The table gives calculated values of the Fermi velocities for 12 crystals of space group P-3m1. The calculations were done in FLEUR with PBE. It should be said that the mean atomic mass is taken from the formula and not from the calculations.

```
crystal,mean Fermi velocity (×10⁵ m/s),mean atomic mass (u)
InAuSn2,9.305,137
NiAuSn2,7.182,123
In2CuAu,9.545,123
RhRu,4.335,102
NiAgSn2,7.551,101
NiCuSn2,8.350,90
Nb2Mn,4.679,80
MnFeSe2,2.774,67
CoNiAs2,4.371,67
FeCo3,2.652,58
AlCo3,2.498,51
MnCrP2,2.796,42
```

In2CuAu has the highest Fermi velocity in the table (9.545 ×10⁵ m/s), while the lowest Fermi velocity belongs to AlCo3 (2.498 ×10⁵ m/s). On the whole, the Fermi velocity tends to be higher where the mean atomic mass is higher. An exception is NiAuSn2: its mean atomic mass is higher than that of NiCuSn2 (123 u against 90 u), yet its Fermi velocity is lower (7.182 ×10⁵ m/s against 8.350 ×10⁵ m/s). A further exception is RhRu. Its mean atomic mass is higher than that of Nb2Mn (102 u compared with 80 u), yet its Fermi velocity (4.335 ×10⁵ m/s) is lower than that of Nb2Mn (4.679 ×10⁵ m/s). The series NiCuSn2 8.350 ×10⁵ m/s, NiAgSn2 7.551 ×10⁵ m/s, NiAuSn2 7.182 ×10⁵ m/s changes only one element, which moves down a group of the periodic table. The Fermi velocity decreases at each step.